## Point defects in crystals that contain oxygen: maximum gap near the Fermi level and maximum atomic spin moment

Below are 9 point defects in crystals that contain oxygen with their maximum gap near the Fermi level and maximum atomic spin moment. The values come from r2SCAN+D3(BJ)-ATM calculations in the unnamed code. The geometries used here come from relaxations with r2SCAN.

```
crystal    crystal structure                                      defect  max. gap near the Fermi level (eV)  max. spin moment of an atom (μB)
ZrHf3O8                 Pmm2  Hf vacancy (site 1 of 2), cell of 23 atoms                               3.238                              0.75
TiO2                  P3_121                   P-doped, cell of 27 atoms                               1.351                              0.41
Na2CO3                  C2/m                                     12.5% B                               4.476                              0.25
SrRuP2O8                C2/m                  Si-doped, cell of 36 atoms                               0.853                              1.43
Y2Ti2O7                Fd-3m           Li interstitial, cell of 45 atoms                               2.869                              0.18
GeSnO4                  P2/c                Ge vacancy, cell of 23 atoms                               1.210                              0.76
Y2Zr2O7                Fd-3m                Zr vacancy, cell of 43 atoms                               2.154                              0.66
Sc3GaO6                  R-3  Sc vacancy (site 1 of 2), cell of 39 atoms                               4.400                              0.31
Sc2AlGaO6                 R3                  Si-doped, cell of 40 atoms                               4.776                              0.08
```

The maximum gap near the Fermi level ranges from 0.853 eV for Si-doped SrRuP2O8 to 4.776 eV for Si-doped Sc2AlGaO6. On the whole, the maximum atomic spin moment is smaller where the maximum gap near the Fermi level is larger. Compare the Hf vacancy in ZrHf3O8 with P-doped TiO2: the maximum gap near the Fermi level is 3.238 eV and 1.351 eV respectively, so the Hf vacancy in ZrHf3O8 has the larger maximum gap near the Fermi level, yet its maximum atomic spin moment is larger (0.75 μB against 0.41 μB).